Here we look at 7 point defects in crystals that contain cerium. Their distance to the site's neighbours and change in volume per atom were calculated with MACE-MPA-0 in MACE 0.3.16 and are given in the table.

```
crystal     crystal structure                      defect  mean distance to neighbours (Å)  change in volume (%)
CeOs4P12                 Im-3  Si-doped, cell of 34 atoms                           2.3827                   0.4
CeZrNi4                 F-43m   V-doped, cell of 24 atoms                           2.9268                  -1.1
LaCeFe2Si2               P4mm  Sr-doped, cell of 24 atoms                           3.2343                   1.2
LaCeTa2S2                P4mm  Sc-doped, cell of 24 atoms                           2.7174                  -2.4
CeCu2Ge2               I4/mmm                      10% Bi                           2.7312                   3.0
CeZr3O8                  Amm2  Sc-doped, cell of 24 atoms                           2.2971                   0.0
CeP                 rock salt   O-doped, cell of 32 atoms                           2.7586                  -2.4
```

Sr-doped LaCeFe2Si2 has the largest distance to the site's neighbours here, 3.2343 Å, while Sc-doped CeZr3O8 has the smallest distance to the site's neighbours, 2.2971 Å. The distance to the site's neighbours does not follow the change in volume per atom in any obvious direction for this set.